### Maximum shift of a host atom and defect formation energy for point defects in crystals that contain carbon

The table below gives calculated maximum shift of a host atom and defect formation energy for 8 point defects in crystals that contain carbon, obtained with PET-OMat-S as implemented in UPET.

```
crystal     crystal structure                                      defect  max. shift of a host atom (Å)  defect formation energy (eV)
ZrHfCN                    R3m           Hf interstitial, cell of 29 atoms                           0.52                        10.903
Zr4AlGaC2               P-6m2  Zr vacancy (site 2 of 2), cell of 31 atoms                           0.19                         4.848
Si4GeSn2C5                 Pm  Si vacancy (site 2 of 4), cell of 23 atoms                           0.43                         2.538
Ti2HgC2                  P4mm          C-on-Hg antisite, cell of 40 atoms                           0.43                         2.520
TiMoCN                   P3m1  N vacancy (next to 6 Mo), cell of 31 atoms                           0.06                         2.314
Hf5CN4                   R-3m  Hf vacancy (site 3 of 3), cell of 29 atoms                           0.08                         2.034
ZrHfC2                   R-3m  C vacancy (next to 6 Zr), cell of 31 atoms                           0.07                         1.312
TiTaNb2C2                P3m1         Nb-on-Ta antisite, cell of 24 atoms                           0.01                         0.218
```

As a rule, though not without exception, a larger maximum shift of a host atom is accompanied by a higher defect formation energy in this set. One counter-example is the C-on-Hg antisite in Ti2HgC2, whose maximum shift of a host atom of 0.43 Å is larger than the 0.19 Å of the Zr vacancy in Zr4AlGaC2. Even so, its defect formation energy is lower, at 2.520 eV compared with 4.848 eV. The highest defect formation energy in the table belongs to the Hf interstitial in ZrHfCN (10.903 eV), and the lowest to the Nb-on-Ta antisite in TiTaNb2C2 (0.218 eV). Defect energies are given for neutral defects, with atoms exchanged with the pure elements.